We calculated the densities of states near the Fermi level of 12 crystals of space group P4/mmm that contain oxygen with LDA, using SIESTA, and collect the results here. All calculations start from structures relaxed with PBEsol. Only the mean atomic mass is not a calculated result. It is obtained from the chemical formula.

| crystal | mean atomic mass (u) | DOS within 0.2 eV of the Fermi level (states/eV per atom) |
|---|---|---|
| TiNbO4 | 34 | 0.68 |
| Sr2MnFeO6 | 38 | 0.37 |
| Li2HfVO4 | 38 | 0.28 |
| SrCoNO2 | 39 | 0.76 |
| Sr2TiNbO6 | 41 | 0.19 |
| Sr2ZrNbO6 | 46 | 0.21 |
| Ba2RuSnO6 | 59 | 0.45 |
| Ba2HfNbO6 | 64 | 0.23 |
| NbSnPb2O6 | 72 | 0.34 |
| TaFePb2O6 | 75 | 0.31 |
| HfNbPb2O6 | 78 | 0.36 |
| TaRuPb2O6 | 79 | 0.37 |

The density of states near the Fermi level is highest for SrCoNO2, with 0.76 states/eV per atom, and lowest for Sr2TiNbO6, with 0.19 states/eV per atom. Knowing the density of states near the Fermi level of a crystal here tells you little about its mean atomic mass.